## Formation energy and maximum zone-centre phonon frequency without LO shift of crystals of three elements

Calculations with PET-OMat-S in UPET 0.3.1 gave the formation energy and maximum zone-centre phonon frequency without LO shift listed here for 7 crystals of three elements.

```json
[
  {"crystal": "AlSn3N (Pm-3m)", "formation energy (eV/atom)": 0.534, "max. phonon at Γ, no LO shift (cm⁻¹)": 106.58},
  {"crystal": "BaNiIr2 (R3m)", "formation energy (eV/atom)": -0.127, "max. phonon at Γ, no LO shift (cm⁻¹)": 196.42},
  {"crystal": "CaMgSn2 (P4/mmm)", "formation energy (eV/atom)": -0.410, "max. phonon at Γ, no LO shift (cm⁻¹)": 205.86},
  {"crystal": "Zr3NbSi4 (Pmmm)", "formation energy (eV/atom)": -0.495, "max. phonon at Γ, no LO shift (cm⁻¹)": 364.67},
  {"crystal": "CdPbSe2 (R3m)", "formation energy (eV/atom)": -0.501, "max. phonon at Γ, no LO shift (cm⁻¹)": 171.78},
  {"crystal": "ZrMnSi2 (Pmn2_1)", "formation energy (eV/atom)": -0.572, "max. phonon at Γ, no LO shift (cm⁻¹)": 415.16},
  {"crystal": "CoIrSi2 (Pmc2_1)", "formation energy (eV/atom)": -0.598, "max. phonon at Γ, no LO shift (cm⁻¹)": 435.83}
]
```

The highest formation energy in the table belongs to AlSn3N, at 0.534 eV/atom, and the lowest to CoIrSi2, at -0.598 eV/atom. A higher maximum zone-centre phonon frequency without LO shift is, as a rule, accompanied by a lower formation energy. CaMgSn2 and CdPbSe2 go against this tendency. The maximum zone-centre phonon frequency without LO shift of CaMgSn2 is higher (205.86 cm⁻¹ against 171.78 cm⁻¹), yet its formation energy is higher: -0.410 eV/atom against -0.501 eV/atom. The 3 crystals that contain silicon have a mean formation energy of -0.555 eV/atom, the others one of -0.126 eV/atom.